# Crystals that contain silicon: lattice thermal conductivity at 300 K and transverse speed of sound

We calculated lattice thermal conductivity at 300 K and transverse speed of sound for 6 crystals that contain silicon with PBEsol, using GPAW. The table gives the results.

```
crystal          lattice thermal conductivity at 300 K (W/(m K))  transverse speed of sound (km/s)
SiSe2 (I-42d)                                                4.7                             1.947
Si7Sn (I-42m)                                               33.6                             4.217
Si7Ge (I-42m)                                               48.4                             4.680
Si5Ge3 (P-43m)                                              70.9                             4.032
Si7GeC8 (F-43m)                                            198.6                             7.085
SiC (wurtzite)                                             488.9                             7.560
```

Crystals with a higher transverse speed of sound mostly have a higher lattice thermal conductivity at 300 K. An exception: the transverse speed of sound of Si7Sn is higher than that of Si5Ge3 (4.217 km/s against 4.032 km/s), whereas its lattice thermal conductivity at 300 K is lower (33.6 W/(m K) against 70.9 W/(m K)). The transverse speed of sound ranges from 1.947 km/s for SiSe2 to 7.560 km/s for SiC.